Calculations with rSCAN in Quantum ESPRESSO 7.5 have given us the densities of states near the Fermi level of 7 crystals that contain silicon, which are set out in the table below. All calculations start from structures that had previously been relaxed with PBE. The mean atomic mass depends only on the formula, so it is not an outcome of the calculations.

\begin{tabular}{lrrr}
\hline
crystal & structure & mean atomic mass (u) & DOS within 0.2 eV of the Fermi level (states/eV per atom) \\
\hline
CoSi & zinc blende & 43.5 & 0.469 \\
HfSi & Cmmm & 103.3 & 0.437 \\
Hf2CoNi3Si4 & C222 & 70.4 & 0.411 \\
Ni2Pt2RuSi4 & P3m1 & 80.1 & 0.392 \\
Ta2NbSi6 & C222 & 69.3 & 0.357 \\
SiC & WC type & 20.0 & 0.265 \\
WSi2 & I4/mmm & 80.0 & 0.078 \\
\hline
\end{tabular}

Within this set, the density of states near the Fermi level does not follow the mean atomic mass in any recognisable way. Although the mean atomic mass of Ni2Pt2RuSi4 (80.1 u) is very close to that of WSi2 (80.0 u), the two differ clearly in density of states near the Fermi level, with 0.392 states/eV per atom against 0.078 states/eV per atom.